**Table of calculated Fermi velocity and density of states near the Fermi level for crystals of two elements**

The table below lists the Fermi velocity and density of states near the Fermi level of 16 crystals of two elements, calculated with MS2 in GPAW. Prior to these calculations, all structures were relaxed with PBEsol. The mean atomic mass requires no calculation of the crystal, as it is fixed by the chemical formula.

```
crystal             mean Fermi velocity (×10⁵ m/s)  mean atomic mass (u)  DOS within 0.2 eV of the Fermi level (states/eV per atom)
Si3C (R3m)                                   7.902                  24.1                                                      0.200
InAg (WC type)                              11.402                 111.3                                                      0.267
CuAu (Pmmn)                                 10.554                 130.3                                                      0.271
NiSi2 (fluorite)                             6.305                  38.3                                                      0.296
ZrN (rock salt)                             10.491                  52.6                                                      0.321
SiGe (I-4m2)                                13.539                  50.4                                                      0.349
GaSi (I-4m2)                                11.782                  48.9                                                      0.409
AuGe2 (fluorite)                             8.779                 114.1                                                      0.506
NiTe2 (CdI2 type)                            5.854                 104.6                                                      0.506
CuO (P4_2/mmc)                               3.190                  39.8                                                      0.524
CrTe (NiAs type)                             3.940                  89.8                                                      0.592
CrN (rock salt)                              2.285                  33.0                                                      0.607
NiSe (wurtzite)                              3.776                  68.8                                                      0.962
Fe3Pd (Cu3Au type)                           3.220                  68.5                                                      1.021
FeAs (rock salt)                             4.234                  65.4                                                      1.164
Sc3Al (Cu3Au type)                           2.499                  40.5                                                      1.349
```

The highest density of states near the Fermi level in the table belongs to Sc3Al (1.349 states/eV per atom), the lowest to Si3C (0.200 states/eV per atom). Crystals with a higher density of states near the Fermi level tend to have a lower Fermi velocity, although the relation is not strict. Not every pair follows the trend, however. SiGe has a higher density of states near the Fermi level than Si3C, with 0.349 states/eV per atom compared with 0.200 states/eV per atom, but its Fermi velocity of 13.539 ×10⁵ m/s is higher than the 7.902 ×10⁵ m/s of Si3C. The 4 crystals that contain silicon have a mean density of states near the Fermi level of 0.314 states/eV per atom, compared with 0.674 states/eV per atom for the remaining ones.